The rows hold 6 crystals with the half-Heusler structure. Their lattice parameter a and maximum atomic spin moment are calculated values, obtained with WC in Quantum ESPRESSO. The mean atomic mass is not a calculated result. It follows from the formula.

```
crystal  a (Å)  mean atomic mass (u)  max. spin moment of an atom (μB)
MnNiSb    5.83                 78.46                               3.6
MnPdSb    6.14                 94.37                               3.9
HfCoSi    5.74                 88.50                               0.2
MnCuSb    5.99                 80.08                               3.8
CoMoSi    5.51                 60.99                               0.2
VPtSi     5.77                 91.37                               1.0
```

Where the lattice parameter a is larger, the maximum atomic spin moment is mostly larger too. Averaged over the 3 crystals that contain silicon, the maximum atomic spin moment is 0.5 μB. Over all other crystals it is 3.8 μB.